### Point defects in crystals that contain aluminium and their calculated density of states near the Fermi level and change in volume per atom

The table below lists 8 point defects in crystals that contain aluminium with their density of states near the Fermi level and change in volume per atom. All of these values come from PBE calculations run in Quantum ESPRESSO.

\begin{tabular}{lrrrr}
\hline
crystal & crystal structure & defect & DOS within 0.4 eV of the Fermi level (states/eV per atom) & change in volume (\%) \\
\hline
Al & fcc & 3.7\% In & 0.421 & 2.44 \\
AlCo & CsCl type & 6.25\% Ru & 0.398 & 1.25 \\
Al4CuRu & P4/mmm & 25\% Pt & 0.366 & 0.87 \\
Al2CoRu & Heusler & Zn-doped, cell of 32 atoms & 0.390 & 0.42 \\
HfAl3 & I4/mmm & 12.5\% Zr & 0.276 & 0.20 \\
Ti2NbAlRu4 & R-3m & Zn-doped, cell of 32 atoms & 0.255 & 0.06 \\
TaAl3 & I4/mmm & 6.67\% Zn & 0.213 & -0.11 \\
TiNb3Al2C2 & P3m1 & N-doped, cell of 32 atoms & 0.383 & -0.46 \\
\hline
\end{tabular}

If you sort by density of states near the Fermi level, the change in volume per atom tends to climb along with it. It is a tendency, not a strict rule. Not every pair fits. For N-doped TiNb3Al2C2 the density of states near the Fermi level is 0.383 states/eV per atom and for HfAl3 with 12.5% Zr it is 0.276 states/eV per atom, so N-doped TiNb3Al2C2 is ahead there. Its change in volume per atom, however, is smaller: -0.46 % for N-doped TiNb3Al2C2, 0.20 % for HfAl3 with 12.5% Zr.